The elastic constant C33, elastic constant C12, maximum zone-centre phonon frequency without LO shift and formation energy of 12 crystals of space group R-3m were computed at the PET-OMAD-S level with UPET. The table below collects the results.

```
crystal     C33 (GPa)  C12 (GPa)  max. phonon at Γ, no LO shift (cm⁻¹)  formation energy (eV/atom)
Zr3Hf2N5          379     139.43                                 553.2                     -1.9687
HfTi4N5           427     134.13                                 610.7                     -1.9409
Y6ScAlN8          327     112.63                                 604.8                     -1.7532
RbLuS2             92      23.56                                 266.7                     -1.7244
ZrHf2N2           339      96.86                                 516.2                     -1.6369
CaPb3Se2S2         72      27.28                                 229.0                     -0.9066
ZrTa4C5           442     162.56                                 690.8                     -0.7716
MgHfSb2            81      37.44                                 192.0                     -0.3731
Al2Cu5Pt          289     122.58                                 290.5                     -0.2823
Ca2Mg3Si           65      22.66                                 324.3                     -0.1495
TiW4              377     191.26                                 276.7                     -0.0862
TaNb              186     213.38                                 199.1                      0.3015
```

As a tendency, the elastic constant C33 was higher for crystals with a higher elastic constant C12. TaNb and HfTi4N5 did not follow this tendency. TaNb had the higher elastic constant C12 of the two (213.38 GPa against 134.13 GPa), but its elastic constant C33 of 186 GPa was lower than the 427 GPa of HfTi4N5. At 213.38 GPa, TaNb showed the highest elastic constant C12 of the table. Ca2Mg3Si showed the lowest elastic constant C12, at 22.66 GPa.